Calculated net spin moments per atom for crystals of space group I-42m

For 13 crystals of space group I-42m, the net spin moments per atom given here were computed at the PBEsol level using VASP 6.6.1. Of the quantities listed, the mean atomic mass is the one determined by the formula and not by the calculations.

<table>
<tr><th>crystal</th><th>net moment per atom (μB)</th><th>mean atomic mass (u)</th></tr>
<tr><td>Mn4CoNiCu2Sb4</td><td>1.40</td><td>79</td></tr>
<tr><td>Mn2GaAgSe4</td><td>1.25</td><td>75</td></tr>
<tr><td>V2FeCoNi6Pd6</td><td>0.52</td><td>75</td></tr>
<tr><td>LaGa2FeO6</td><td>0.50</td><td>43</td></tr>
<tr><td>NaHf2FeO6</td><td>0.50</td><td>53</td></tr>
<tr><td>FeAg2SnS4</td><td>0.50</td><td>65</td></tr>
<tr><td>CoCu2GeS4</td><td>0.33</td><td>48</td></tr>
<tr><td>SrCaRu2O6</td><td>0.31</td><td>43</td></tr>
<tr><td>KLaRu2O6</td><td>0.30</td><td>48</td></tr>
<tr><td>ZrTi2PbO6</td><td>0.11</td><td>49</td></tr>
<tr><td>RbV2BiO6</td><td>0.07</td><td>49</td></tr>
<tr><td>RbV2SbO6</td><td>0.05</td><td>41</td></tr>
<tr><td>Na2MnGeS4</td><td>0.00</td><td>38</td></tr>
</table>

Crystals with a larger net spin moment per atom tend to have a higher mean atomic mass as well, although the trend is not without exceptions. The trend does not hold for LaGa2FeO6 and ZrTi2PbO6. Although the net spin moment per atom of LaGa2FeO6 is larger (0.50 μB compared with 0.11 μB), its mean atomic mass of 43 u is lower than the 49 u of ZrTi2PbO6. A further exception is SrCaRu2O6 compared with RbV2BiO6: the net spin moment per atom of SrCaRu2O6 is larger (0.31 μB against 0.07 μB), yet its mean atomic mass is lower (43 u against 49 u).